**Results for crystals that contain germanium: effective hole mass, effective electron mass and minimum direct gap**

Using VASP 6.6.1 at the revPBE level, we calculated the effective hole mass, effective electron mass and minimum direct gap of 6 crystals that contain germanium. The table summarizes the results. All structures had been relaxed with PBEsol prior to these calculations. The column of mean atomic mass is derived from the formula alone.

```
crystal     structure  mean atomic mass (u)  hole mass (mₑ)  electron mass (mₑ)  minimum direct gap (eV)
SiGe2SnO8        Cmm2                    35             1.4                0.26                      1.9
HfZn2GeO6          R3                    48             3.5                0.31                      3.1
HfSiGe2O8        Cmm2                    40             1.6                0.35                      2.4
Si3GeO8            P2                    24             1.1                0.42                      4.4
ScInSiGeO7         P1                    34             2.1                0.45                      3.5
Ti3GeO8            P2                    29             1.8                1.60                      2.5
```

- The largest effective electron mass belongs to Ti3GeO8 (1.60 mₑ), the smallest to SiGe2SnO8 (0.26 mₑ).
- In most cases, the effective electron mass is smaller where the mean atomic mass is higher.
- The trend does not hold for HfZn2GeO6 and SiGe2SnO8. Although the mean atomic mass of HfZn2GeO6 is higher (48 u versus 35 u), its effective electron mass, 0.31 mₑ, is larger than that of SiGe2SnO8, 0.26 mₑ.